**Calculated volume per atom and density of states near the Fermi level of crystals that contain germanium**

Calculations with r2SCAN in the unnamed code give the volume per atom and density of states near the Fermi level of the 13 crystals that contain germanium collected in the table.

```json
[
  {"crystal": "Ge3C (P2/m)", "volume per atom (Å³)": 17.551, "DOS within 0.2 eV of the Fermi level (states/eV per atom)": 0.13},
  {"crystal": "VWGe (I4mm)", "volume per atom (Å³)": 14.441, "DOS within 0.2 eV of the Fermi level (states/eV per atom)": 0.88},
  {"crystal": "VGe (P2_13)", "volume per atom (Å³)": 14.191, "DOS within 0.2 eV of the Fermi level (states/eV per atom)": 0.48},
  {"crystal": "ZrTi2WGe4 (I-4m2)", "volume per atom (Å³)": 17.843, "DOS within 0.2 eV of the Fermi level (states/eV per atom)": 0.55},
  {"crystal": "CuGeSN (P6_3mc)", "volume per atom (Å³)": 20.245, "DOS within 0.2 eV of the Fermi level (states/eV per atom)": 0.11},
  {"crystal": "GeSe (CsCl type)", "volume per atom (Å³)": 20.713, "DOS within 0.2 eV of the Fermi level (states/eV per atom)": 0.56},
  {"crystal": "GeSn3 (P-4m2)", "volume per atom (Å³)": 32.049, "DOS within 0.2 eV of the Fermi level (states/eV per atom)": 0.05},
  {"crystal": "ZrGeSb (P4/nmm)", "volume per atom (Å³)": 21.189, "DOS within 0.2 eV of the Fermi level (states/eV per atom)": 0.31},
  {"crystal": "Th2Ge (I4/mcm)", "volume per atom (Å³)": 27.980, "DOS within 0.2 eV of the Fermi level (states/eV per atom)": 0.61},
  {"crystal": "TaNbGe (P3m1)", "volume per atom (Å³)": 18.222, "DOS within 0.2 eV of the Fermi level (states/eV per atom)": 0.44},
  {"crystal": "SrCu2Ge2 (I4/mmm)", "volume per atom (Å³)": 18.422, "DOS within 0.2 eV of the Fermi level (states/eV per atom)": 0.31},
  {"crystal": "Pd2Ru3Si3Ge2 (Cmmm)", "volume per atom (Å³)": 13.503, "DOS within 0.2 eV of the Fermi level (states/eV per atom)": 0.29},
  {"crystal": "CoPdSiGe (Pm)", "volume per atom (Å³)": 13.715, "DOS within 0.2 eV of the Fermi level (states/eV per atom)": 0.28}
]
```

The highest density of states near the Fermi level in the table belongs to VWGe, at 0.88 states/eV per atom, and the lowest to GeSn3, at 0.05 states/eV per atom. Knowing the density of states near the Fermi level of a crystal in this table tells us little about its volume per atom.